## Computed density of states near the Fermi level, degree of spin polarisation near the Fermi level and net spin moment per atom of crystals of space group R-3m

We consider 7 crystals of space group R-3m. Their density of states near the Fermi level, degree of spin polarisation near the Fermi level and net spin moment per atom were computed in VASP 6.6.1 at the TPSS level and are listed below. A prior relaxation with PBE provided the crystal structures. The mean atomic mass is not a result of the calculations. It follows directly from the formula.

| crystal | DOS within 0.2 eV of the Fermi level (states/eV per atom) | mean atomic mass (u) | degree of spin polarisation (%) | net moment per atom (μB) |
|---|---|---|---|---|
| CoAg3 | 0.59 | 95.64 | 53.35 | 0.46 |
| TaVGe2 | 1.04 | 94.29 | 41.86 | 0.28 |
| Mn2CdFe4Pb | 1.14 | 81.61 | 45.42 | 1.89 |
| Mn2GaAg4Si | 0.32 | 79.90 | 16.04 | 1.03 |
| Mn2CdFe4Sn | 1.19 | 70.55 | 42.65 | 1.83 |
| Mn2CdFe4Ge | 1.25 | 64.79 | 7.98 | 1.44 |
| PrCuO2 | 1.11 | 59.11 | 100.00 | 0.50 |

For these crystals, the density of states near the Fermi level and the degree of spin polarisation near the Fermi level appear to be unrelated. Such calculations do not settle whether these crystals can all be made. Some have only been described on paper.